Crystals that contain silicon: mean nearest-neighbour distance and density of states near the Fermi level

Here are 14 crystals that contain silicon together with their mean nearest-neighbour distance and density of states near the Fermi level. These values are calculated, not measured: the method is optB88-vdW, and the program is SIESTA. One column is different: the mean atomic mass is simply taken from the formula of each crystal.

```
crystal            mean atomic mass (u)  mean nearest-neighbour distance (Å)  DOS within 0.2 eV of the Fermi level (states/eV per atom)
Ti3Ni3SiGe2 (P-6)                  54.8                                 2.44                                                      0.641
ZrTiNi4Si4 (Cmmm)                  48.6                                 2.39                                                      0.685
Ti3NbSi2C2 (Pmm2)                  39.6                                 2.29                                                      0.689
Ti3Ir3SiGe2 (P3)                   99.3                                 2.51                                                      0.660
CoNiSi2 (Pmn2_1)                   43.4                                 2.29                                                      0.348
YFe2ReSi2 (Cmmm)                   73.8                                 2.50                                                      0.882
BeSiP2 (P-6m2)                     24.8                                 2.20                                                      0.481
ZrHfSiGe (P2_1/m)                  92.6                                 2.64                                                      0.326
NiSi (Pnma)                        43.4                                 2.30                                                      0.296
WSi (Cmmm)                        106.0                                 2.57                                                      0.628
TiSi2 (Fddd)                       34.7                                 2.56                                                      0.376
LaIr3Si2 (P6/mmm)                 128.6                                 2.61                                                      0.319
CoIrSi4 (P4/mmm)                   60.6                                 2.38                                                      0.363
BeSiN2 (P-6m2)                     16.3                                 1.70                                                      0.115
```

The largest mean nearest-neighbour distance in the table belongs to ZrHfSiGe (2.64 Å). The smallest belongs to BeSiN2 (1.70 Å). In most rows, the mean atomic mass is higher when the mean nearest-neighbour distance is larger. This is a tendency rather than a strict rule. Compare TiSi2 and CoIrSi4. TiSi2 has the larger mean nearest-neighbour distance, 2.56 Å against 2.38 Å. But its mean atomic mass, 34.7 u, is lower than the 60.6 u of CoIrSi4. Compare WSi and TiSi2. Their mean nearest-neighbour distance is nearly the same (2.57 Å and 2.56 Å), but their mean atomic mass differs clearly: 106.0 u against 34.7 u.